# Films that contain antimony, band gap, ionisation energy and electron affinity

I ran HSE06@PBE calculations in GPAW 26.7.0 on 12 films that contain antimony to get their band gap, ionisation energy and electron affinity. The table gives the results. The crystal structures were relaxed beforehand with PBE, not with the method used here.

| crystal | crystal structure | film | band gap (eV) | ionisation energy (eV) | electron affinity (eV) |
|---|---|---|---|---|---|
| Al2SbAs(11-20) | R3m | 4.2 Å | 2.344 | 5.74 | 3.4 |
| KSbSe2(001) | P2/c | 6.3 Å | 1.719 | 5.31 | 3.6 |
| Al3SbAs2(110) | – | 12 Å, Sb at the surface | 1.112 | 5.11 | 4.0 |
| AlGaBiSb(11-20) | – | 9 Å, Bi at the surface | 1.025 | 4.65 | 3.6 |
| Ga5SbP4(100) | Imm2 | 6.0 Å | 0.995 | 5.62 | 4.6 |
| Al10Ga5Sb6As9(100) | – | 10 Å, Sb at the surface | 0.954 | 5.01 | 4.1 |
| Ga5Sb3As2(110) | – | 11 Å, As at the surface | 0.837 | 4.90 | 4.1 |
| Li2AgSb(100) | Cmcm | 8.1 Å | 0.757 | 3.71 | 3.0 |
| AlGa2SbP2(010) | – | 12 Å, Sb at the surface | 0.746 | 4.60 | 3.9 |
| In6BiSb2AsP2(100) | – | 9 Å, Bi at the surface | 0.714 | 4.52 | 3.8 |
| LiSbSe2(010) | P2_1/m | 14.4 Å | 0.657 | 5.13 | 4.5 |
| BiSb(11-20) | – | 9 Å, Sb at the surface | 0.380 | 4.58 | 4.2 |

Al2SbAs(11-20) has the highest ionisation energy in the table, 5.74 eV, and Li2AgSb(100) the lowest, 3.71 eV. As a rule, a higher ionisation energy goes with a larger band gap in this table. LiSbSe2(010) does not fit this: its ionisation energy is higher than that of AlGaBiSb(11-20) (5.13 eV against 4.65 eV), yet its band gap is smaller (0.657 eV against 1.025 eV). A further exception appears when I compare Ga5SbP4(100) with Al3SbAs2(110). Ga5SbP4(100) has the higher ionisation energy of the two, 5.62 eV against 5.11 eV, yet the band gap of Ga5SbP4(100) is smaller, with 0.995 eV against 1.112 eV for Al3SbAs2(110).